### Calculated change in volume per atom and distance to the site's neighbours of point defects in crystals that contain gallium

The table lists the change in volume per atom and distance to the site's neighbours of 15 point defects in crystals that contain gallium, calculated with PBE in GPAW.

```
crystal        crystal structure                                               defect  change in volume (%)  mean distance to neighbours (Å)
GaAgSe2                    I-42d                                               25% Cd                  3.16                             2.71
AlGa4As5                     R3m                           Sn-doped, cell of 40 atoms                  2.05                             2.65
GaNi                   CsCl type                           Cd-doped, cell of 32 atoms                  1.41                             2.65
Al5Ga3As8                   P3m1                           Sn-doped, cell of 48 atoms                  1.39                             2.69
GaAlAs2                      R3m                            S-doped, cell of 28 atoms                  0.11                             2.50
Al5GaAs6                    P3m1                                               20% Si                 -0.22                             2.44
Ga4BiSb3                   P-4m2                           Zn-doped, cell of 32 atoms                 -0.39                             2.70
GaInS3                       R32                           Al-doped, cell of 30 atoms                 -0.54                             2.46
GaAu                        Pnma                                             12.5% Si                 -0.56                             2.75
Al2GaInSb2As2                 Pm     12.5% S, +1.2% biaxial strain in the (001) plane                 -0.66                             2.61
LiSc2Ga2                  P4/mbm                           Hf-doped, cell of 30 atoms                 -0.67                             3.20
BaGaGeH                       Cm  16.7% La, +4.5% biaxial strain in the (11-20) plane                 -0.89                             2.41
AlGa2Sb3                    P3m1                                               25% Zn                 -0.91                             2.66
AlGa2SbAs2                  P3m1                           Fe-doped, cell of 24 atoms                 -1.54                             2.49
Al2GaInSb4                 P-4m2                                             12.5% Ge                 -2.49                             2.60
```

BaGaGeH with 16.7% La marks the lower end of the distance to the site's neighbours values with 2.41 Å, and Hf-doped LiSc2Ga2 the upper end with 3.20 Å. Sorting by distance to the site's neighbours leaves the change in volume per atom without a recognizable pattern.